### On the effective electron mass and effective hole mass of crystals that contain mercury

The table below lists the effective electron mass and effective hole mass of 9 crystals that contain mercury, all calculated at the PBE+D3(BJ) level with VASP 6.6.1.

```
crystal              electron mass (mₑ)  hole mass (mₑ)
BeCdHgTe3 (P3m1)                   0.06            0.14
MgHgS2 (P3m1)                      0.12            0.34
HgIF (P-4m2)                       0.14            1.16
CdHg3I8 (Pmm2)                     0.20            0.47
CdHg3Br8 (P-42m)                   0.26            0.66
MgHgI4 (P-4m2)                     0.32            0.80
CdHgBr2Cl2 (P2_1/m)                0.35            1.20
Hg2TeO3 (Pma2)                     0.67            0.78
Hg3SeS2 (C2)                       0.73            1.71
```

There is a general tendency for the effective electron mass to be larger in those crystals whose effective hole mass is larger. The tendency does not hold for HgIF and CdHg3Br8. Although the effective hole mass of HgIF is larger (1.16 mₑ as against 0.66 mₑ), its effective electron mass of 0.14 mₑ is smaller than the 0.26 mₑ of CdHg3Br8. At 1.71 mₑ, the effective hole mass of Hg3SeS2 is the largest in the table, whereas that of BeCdHgTe3, at 0.14 mₑ, is the smallest.